**Results: substitution energy and gap between filled and empty levels of point defects in crystals that contain rubidium**

Calculated values of substitution energy and gap between filled and empty levels are given for 9 point defects in crystals that contain rubidium. All calculations were carried out in Quantum ESPRESSO at the PBEsol level.

```
crystal,crystal structure,defect,substitution energy (eV),gap between filled and empty levels (eV)
RbLaTiO4,I4mm,"N-doped, cell of 35 atoms",5.75,0.00
RbNaH2O2,Pm,"N-doped, cell of 36 atoms",4.87,0.78
CsRbCl2,P4/mmm,"S-doped, cell of 32 atoms",3.39,0.30
Rb4HCl3,P4/mmm,"Se-doped, cell of 32 atoms",3.37,0.00
Rb2ICl,P4/mmm,"S-doped, cell of 32 atoms",3.15,0.40
RbK2Cl3,I4/mmm,"Br-doped, cell of 30 atoms",0.34,4.85
RbCuO,I4/mmm,"Mn-doped, cell of 36 atoms",0.22,0.60
Rb2SnCl6,Fm-3m,"K-doped, cell of 36 atoms",0.16,2.41
CsRbIn2Te4,C2,"Se-doped, cell of 32 atoms",-0.39,1.51
```

An inverse relation between substitution energy and gap between filled and empty levels is observed: a higher substitution energy mostly goes with a smaller gap between filled and empty levels. This does not hold for N-doped RbNaH2O2 compared with Se-doped Rb4HCl3. With a higher substitution energy, 4.87 eV versus 3.37 eV, N-doped RbNaH2O2 nonetheless has a larger gap between filled and empty levels, 0.78 eV versus 0.00 eV. The lowest substitution energy was calculated for Se-doped CsRbIn2Te4, −0.39 eV, whereas N-doped RbLaTiO4 reaches the highest substitution energy in the set, 5.75 eV. The 3 crystals that contain oxygen have a mean substitution energy of 3.61 eV, against 1.67 eV for the rest. The defect energies are for neutral defects, with atoms exchanged with the pure elements.